## Computed distance to the site's neighbours, change in volume per atom and maximum gap near the Fermi level for point defects in crystals that contain selenium

This table holds distance to the site's neighbours, change in volume per atom and maximum gap near the Fermi level for 9 point defects in crystals that contain selenium, all calculated in the unnamed plane-wave code at the PBEsol level.

| crystal | crystal structure | defect | mean distance to neighbours (Å) | change in volume (%) | max. gap near the Fermi level (eV) |
|---|---|---|---|---|---|
| BeCd3Se2S2 | Cmm2 | In-doped, cell of 32 atoms | 2.607 | 4.255 | 0.964 |
| Zn2TeSe | P3m1 | I-doped, cell of 36 atoms | 2.809 | 1.480 | 0.582 |
| SrGa2Te2Se2 | Cccm | I-doped, cell of 28 atoms | 2.845 | 1.350 | 0.842 |
| TaCu3Se4 | P-43m | Sb-doped, cell of 32 atoms | 2.602 | 0.716 | 1.268 |
| ZnCu2SiSe4 | Pmn2_1 | 12.5% Cd | 2.617 | 0.715 | 0.467 |
| Zn3CdSeS3 | Cm | 8.33% P | 2.379 | 0.040 | 1.105 |
| Mg2ZnSe2S | Cmc2_1 | Cu-doped, cell of 48 atoms | 2.341 | −0.345 | 2.080 |
| BaAgSeF | P4/nmm | Sr-doped, cell of 32 atoms | 2.462 | −1.107 | 1.230 |
| Zn3Te2Se | I-4m2 | As-doped, cell of 30 atoms | 2.385 | −1.753 | 0.986 |

At the top of the maximum gap near the Fermi level range is Cu-doped Mg2ZnSe2S with 2.080 eV. At the bottom is ZnCu2SiSe4 with 12.5% Cd with 0.467 eV. As a rule, the maximum gap near the Fermi level is smaller in crystals whose distance to the site's neighbours is larger. I-doped SrGa2Te2Se2 and ZnCu2SiSe4 with 12.5% Cd go against this tendency. I-doped SrGa2Te2Se2 has the larger distance to the site's neighbours (2.845 Å against 2.617 Å), yet its maximum gap near the Fermi level is larger: 0.842 eV against 0.467 eV. Averaged over the 3 crystals that contain sulfur, maximum gap near the Fermi level is 1.383 eV. Over the remaining crystals it is 0.896 eV.